## A table of bulk modulus, elastic constant C11 and elastic constant C44 for crystals that contain indium

Here we have calculated the bulk modulus, elastic constant C11 and elastic constant C44 for 14 crystals that contain indium, using MACE-MPA-0 as the method and MACE 0.3.16 as the program, and collected the results in a table.

```
crystal      structure  bulk modulus (GPa)  C11 (GPa)  C44 (GPa)
In2TeS            R-3m                33.0         57      19.67
Li4ZnIn2Co         R3m                46.3         98      26.72
Ga4InSbP4          R3m                66.3        109      30.87
AlIn4SbP4          I-4                67.6        102      39.57
Al2In3As2P3        R3m                69.7        118      23.80
ScAl2InS6           R3                85.8        136      32.04
In2CdSnO6        P-6m2                92.8        184      34.32
InAu6Sn          P-6m2                94.6        128       7.33
YInCu2O4         P-3m1               112.8        155      18.80
ScInN2           P-4m2               118.7        202      48.39
LiInPt2         P4/mmm               124.9        186      60.59
LuIn2BiO6        P-3m1               141.9        211      62.02
Zn2InPN4           I-4               143.7        214     101.88
AlInCO          P6_3mc               161.7        271      44.79
```

- If we sort the table by bulk modulus, AlInCO comes out on top with 161.7 GPa, and In2TeS sits at the bottom with 33.0 GPa.
- There is a clear trend between the elastic constant C11 and the bulk modulus. On the whole, the crystals with a higher elastic constant C11 also show a higher bulk modulus.
- We should not expect the rule to hold for every pair. For Ga4InSbP4 and AlIn4SbP4, the elastic constant C11 values are 109 GPa and 102 GPa, so Ga4InSbP4 has the higher one, but the bulk modulus values are 66.3 GPa and 67.6 GPa, and the bulk modulus of Ga4InSbP4 is lower.
- Among the crystals listed, 4 contain oxygen. Their bulk modulus averages 127.3 GPa, compared with 85.1 GPa for the others.